Calculated longitudinal speed of sound, formation energy and Young's modulus for crystals that contain strontium

For 10 crystals that contain strontium I have put together the longitudinal speed of sound, formation energy and Young's modulus below. None of these numbers are measured. They come from SevenNet-0 calculations run in SevenNet 0.13.0.

| crystal | structure | longitudinal speed of sound (km/s) | formation energy (eV/atom) | Young's modulus (GPa) |
|---|---|---|---|---|
| SrTiO3 | cubic perovskite | 7.76 | -3.18 | 247.83 |
| SrCa4O5 | C2/m | 7.03 | -2.93 | 157.30 |
| SrTi2PbO6 | Fm-3m | 6.65 | -2.75 | 232.06 |
| SrHf2Si6PbO18 | P312 | 5.86 | -2.94 | 120.75 |
| Sr2TeO5 | C2/c | 5.30 | -2.16 | 118.89 |
| Sr2Ca4GeSnO2 | Cmmm | 4.75 | -1.58 | 71.45 |
| Sr2NF | R-3m | 4.51 | -1.88 | 68.26 |
| Sr3PbF8 | Pm-3m | 4.47 | -3.54 | 74.10 |
| Sr4Te3Se | Pm-3m | 3.57 | -1.82 | 47.65 |
| CsSrH3 | cubic perovskite | 3.55 | -0.42 | 33.86 |

The longitudinal speed of sound is highest for SrTiO3 (7.76 km/s) and lowest for CsSrH3 (3.55 km/s). There is a tendency for a higher longitudinal speed of sound to go with a higher Young's modulus. It is a tendency, not a strict rule. An example that does not fit is SrCa4O5, whose longitudinal speed of sound of 7.03 km/s is higher than the 6.65 km/s of SrTi2PbO6, while its Young's modulus, at 157.30 GPa, is lower than the 232.06 GPa of SrTi2PbO6. Averaged over the 6 crystals that contain oxygen, the longitudinal speed of sound is 6.22 km/s. For the remaining crystals the mean is 4.02 km/s.

One caution: a calculation of this kind does not show that a crystal can be made. Some of the ones here exist only on paper.